## Calculated values: maximum gap near the Fermi level, maximum shift of a host atom, outward shift of the neighbours and defect formation energy of phosphorus vacancies

For 15 phosphorus vacancies, the maximum gap near the Fermi level, maximum shift of a host atom, outward shift of the neighbours and defect formation energy were computed with PBE using GPAW, and the results are given in the table.

| crystal | crystal structure | defect | max. gap near the Fermi level (eV) | max. shift of a host atom (Å) | mean outward shift of neighbours (Å) | defect formation energy (eV) |
|---|---|---|---|---|---|---|
| AlB4P5 | Cm | P vacancy (site 4 of 5), cell of 29 atoms | 0.3 | 0.40 | 0.3 | 4.983 |
| Al2In4AsP5 | Pm | P vacancy (site 2 of 5), cell of 23 atoms | 0.3 | 0.44 | -0.1 | 3.237 |
| Al2PN | R3m | P vacancy, cell of 27 atoms | 0.4 | 0.36 | -0.2 | 1.336 |
| Li3Be4AgP4 | I4mm | P vacancy (site 1 of 3), cell of 23 atoms | 0.4 | 2.21 | -0.1 | 2.165 |
| Al2AsP | P3m1 | P vacancy, cell of 35 atoms | 0.7 | 0.54 | -0.2 | 4.038 |
| Al4As3P | Pmm2 | P vacancy, cell of 31 atoms | 0.7 | 0.29 | -0.2 | 4.275 |
| LiP5 | Pna2_1 | P vacancy (site 1 of 5), cell of 23 atoms | 0.7 | 0.69 | 0.4 | 1.224 |
| AlBP2 | Pm | P vacancy (site 4 of 6), cell of 23 atoms | 0.8 | 0.96 | 0.3 | 2.743 |
| BP | wurtzite | P vacancy, cell of 35 atoms | 0.8 | 0.15 | 0.1 | 5.627 |
| MgGeP2 | I-42d | P vacancy, cell of 31 atoms | 0.8 | 0.24 | 0.0 | 2.083 |
| Si2P2O | Cmc2_1 | P vacancy, cell of 29 atoms | 0.8 | 0.72 | -0.4 | 2.827 |
| GaAlP2 | R3m | P vacancy (next to 3 Ga and 1 P), cell of 27 atoms | 0.8 | 0.39 | -0.1 | 2.309 |
| LiBeP | P4/nmm | P vacancy, cell of 47 atoms | 1.2 | 0.15 | 0.0 | 3.549 |
| Ca3PI3 | Pm-3m | P vacancy, cell of 27 atoms | 1.7 | 0.29 | 0.3 | 3.169 |
| BPO4 | I-4 | P vacancy, cell of 29 atoms | 4.6 | 0.87 | -0.2 | 11.690 |

Values of the defect formation energy extend from 11.690 eV in the case of the P vacancy in BPO4 to 1.224 eV in the case of the P vacancy in LiP5. A trend linking the maximum gap near the Fermi level to the defect formation energy cannot be discerned among these values. The 4 crystals that contain boron have a mean defect formation energy of 6.261 eV, compared with 2.747 eV for the rest.

The defects are neutral, and their energies refer to atoms exchanged with the pure elements.